For 13 crystals that contain titanium, the formation energy and minimum direct gap were calculated with PBEsol, using CP2K, and are listed in the table. Mean atomic masses are derived from the formulas and are not outputs of the calculations.

```
crystal            formation energy (eV/atom)  mean atomic mass (u)  minimum direct gap (eV)
Zr2TiSiO8 (Cmm2)                       -3.128                  32.2                     2.19
TiSi2O6 (C222)                         -2.918                  22.2                     4.26
LaTiAgO4 (I4mm)                        -2.583                  51.2                     2.22
Zr3TiS8 (Amm2)                         -1.370                  48.2                     0.49
Sr2TiPbO6 (Amm2)                       -2.413                  52.6                     1.55
Hf2TiSiO8 (Cmm2)                       -3.252                  46.7                     2.14
SrSc2TiO6 (R32)                        -3.188                  32.1                     2.37
La2Ti2O7 (Cmc2_1)                      -3.397                  44.1                     2.93
Sr2HfTiO6 (Fm-3m)                      -3.379                  49.8                     2.52
HfTiSi2O8 (I-4m2)                      -3.034                  34.2                     2.72
RbLaTiO4 (I4mm)                        -2.907                  48.0                     2.51
TiSiO4 (C2)                            -2.892                  23.3                     3.90
Hf2TiGeO8 (P2/m)                       -2.989                  50.5                     2.12
```

Crystals with a higher mean atomic mass tend to have a smaller minimum direct gap. One exception is Sr2HfTiO6. Its mean atomic mass of 49.8 u is higher than the 32.2 u of Zr2TiSiO8, but its minimum direct gap, 2.52 eV, is larger than that of Zr2TiSiO8, 2.19 eV. Taking only the 5 crystals that contain silicon, the minimum direct gap averages 3.04 eV. The remaining crystals average 2.09 eV.